**Calculated mean nearest-neighbour distance and density of crystals that contain oxygen**

The table lists the mean nearest-neighbour distance and density of 11 crystals that contain oxygen, as calculated with PBEsol0 in the unnamed code. The mean atomic mass is given by the formula of each crystal and does not come from the calculations.

```
crystal           mean nearest-neighbour distance (Å)  mean atomic mass (u)  density (g/cm³)
Ba2SnO4 (I4/mmm)                               2.2090                  65.3             6.84
PbO2 (rutile)                                  2.1385                  79.7             9.83
HfPb3O8 (Immm)                                 2.0961                  77.3             9.74
HfPbO4 (I4_1md)                                2.0846                  74.9             9.65
Hf3PbO8 (Immm)                                 2.0787                  72.6             9.55
HfO2 (rutile)                                  2.0750                  70.2             9.45
HfO2 (Pca2_1)                                  2.0516                  70.2            10.71
HfZnO3 (R-3)                                   2.0220                  58.4             8.59
HfZn2SnO6 (R3)                                 2.0196                  52.4             7.77
ZnSnO3 (R-3)                                   2.0152                  46.4             6.95
BiFeO3 (R3c)                                   1.9935                  62.6             8.58
```

Crystals with a higher density tend to have a higher mean atomic mass as well. The tendency does not hold for every pair. For HfO2 (Pca2_1), the density is higher than for HfPbO4 (10.71 g/cm³ and 9.65 g/cm³), but the mean atomic mass is lower (70.2 u and 74.9 u). HfPbO4 is less dense than HfO2 (Pca2_1) despite its heavier atoms. Since density is the mean atomic mass over the volume per atom, this follows from the larger volume per atom of HfPbO4, 12.9 Å³ against 10.9 Å³. Similarly, HfZnO3 and Ba2SnO4 do not conform. The density of HfZnO3, 8.59 g/cm³, is higher than the 6.84 g/cm³ of Ba2SnO4. Even so, the mean atomic mass of HfZnO3 (58.4 u) is lower than that of Ba2SnO4 (65.3 u). The heavier atoms of Ba2SnO4 would by themselves raise its density. Its volume per atom, however, is 15.9 Å³, against 11.3 Å³ for HfZnO3, and this is what makes Ba2SnO4 the less dense of the two. For Ba2SnO4 and ZnSnO3, the density is nearly equal (6.84 g/cm³ and 6.95 g/cm³), while the mean atomic mass differs markedly (65.3 u and 46.4 u). Of all crystals listed, HfO2 (Pca2_1) has the highest density (10.71 g/cm³), while Ba2SnO4 has the lowest (6.84 g/cm³). Averaged over the 3 crystals that contain tin, the density is 7.19 g/cm³. For the remaining crystals the mean is 9.51 g/cm³.